# Gap between filled and empty levels and outward shift of the neighbours of point defects in crystals that contain cadmium

For 9 point defects in crystals that contain cadmium, the gap between filled and empty levels and outward shift of the neighbours were calculated with PBE using VASP, and the results are collected in the table below.

| crystal | crystal structure | defect | gap between filled and empty levels (eV) | mean outward shift of neighbours (Å) |
|---|---|---|---|---|
| Mg6ZnCdO8 | P4/mmm | Cd-on-Mg antisite (site 1 of 3), cell of 32 atoms | 1.140 | 0.12 |
| CdHg2Te2Se | P3m1 | Se-on-Te antisite (next to 1 Cd and 3 Hg), cell of 24 atoms | 0.000 | -0.11 |
| Zn4CdSeS4 | R3m | Cd-on-Zn antisite (site 3 of 4), cell of 30 atoms | 0.707 | 0.15 |
| Mg2Zn2CdO5 | R3m | Cd-on-Zn antisite (site 1 of 2), cell of 30 atoms | 0.783 | 0.18 |
| Cs2CdHgF6 | Fm-3m | F vacancy, cell of 29 atoms | 0.000 | -0.02 |
| HgCdTe2 | R3m | Cd-on-Hg antisite, cell of 28 atoms | 0.000 | -0.01 |
| MgZnCdO3 | P3m1 | O vacancy (next to 1 Cd and 3 Mg), cell of 23 atoms | 1.187 | -0.03 |
| Zn2CdS3 | P3m1 | S vacancy (site 4 of 6), cell of 35 atoms | 1.566 | -0.30 |
| Zn2Cd3HgSe6 | P3m1 | Se vacancy (site 3 of 6), cell of 35 atoms | 0.126 | 0.07 |

Of the crystals listed, the Cd-on-Zn antisite in Mg2Zn2CdO5 has the largest outward shift of the neighbours, at 0.18 Å, and the S vacancy in Zn2CdS3 the smallest outward shift of the neighbours, at -0.30 Å. In this table the gap between filled and empty levels and the outward shift of the neighbours vary without any obvious connection to one another. Averaged over the 3 crystals that contain oxygen, the outward shift of the neighbours is 0.09 Å. For the remaining crystals the average is -0.04 Å.